### Calculated density of states near the Fermi level and work function of films with (100) faces

With r2SCAN+rVV10 in VASP 6.6.1, the density of states near the Fermi level and work function were calculated for 11 films with (100) faces. The table collects the results. The geometries come from an earlier relaxation with PBEsol.

```
crystal,crystal structure,film,DOS within 0.2 eV of the Fermi level (states/eV per atom),work function (eV)
Ba3Al2Si2(100),Immm,8.5 Å,0.790,2.783
SrAl4(100),–,"11 Å, Al at the surface",0.327,3.785
LaCu2Si2(100),I4/mmm,8.2 Å,0.420,3.956
W4Mo(100),C2/m,12.9 Å,0.659,4.476
HgTe(100),I-4m2,11.8 Å,0.299,4.555
TiPdSi2(100),Pmn2_1,3.9 Å,0.626,4.650
Al2NiPt(100),P2_1,4.7 Å,0.511,4.721
Ni2Cu3(100),C2/m,7.2 Å,1.174,4.838
IrRe3(100),I4/mmm,7.7 Å,0.939,4.972
Pt2SiGe(100),Pmma,7.3 Å,0.246,5.072
CuSe2(100),Pnnm,10.0 Å,0.560,5.146
```

Sorting the entries by work function does not put them in any recognisable order of density of states near the Fermi level. The largest work function in the table belongs to CuSe2(100), at 5.146 eV, and the smallest to Ba3Al2Si2(100), at 2.783 eV.